Table of minimum direct gap and effective electron mass for crystals of space group R3m

In the table, 11 crystals of space group R3m are given with their minimum direct gap and effective electron mass, which were obtained from PBEsol calculations in VASP 6.6.1.

```
crystal       minimum direct gap (eV)  electron mass (mₑ)
LiCd5O3F5                         0.8               0.244
Ca2ZrTiO6                         2.8               1.047
Zn2Be3Cd2Se7                      1.2               0.139
Mg3BeSeS3                         2.5               0.252
Cd5Hg2S7                          0.3               0.054
AlGa4As5                          0.6               0.039
Al3B4N7                           3.8               0.423
HgPb3Te4                          0.6               0.107
Ga7As3P4                          0.9               0.173
Na2Li2TeO                         1.0               0.264
Al8As5P3                          2.0               0.324
```

In general, the effective electron mass is larger where the minimum direct gap is larger. This does not hold for every pair. Zn2Be3Cd2Se7 has a larger minimum direct gap than LiCd5O3F5 (1.2 eV against 0.8 eV), but a smaller effective electron mass (0.139 mₑ against 0.244 mₑ). The mean minimum direct gap is 0.8 eV for the 3 crystals that contain cadmium and 1.8 eV for all others. Of all crystals in the table, Cd5Hg2S7 has the smallest minimum direct gap (0.3 eV) and Al3B4N7 the largest (3.8 eV).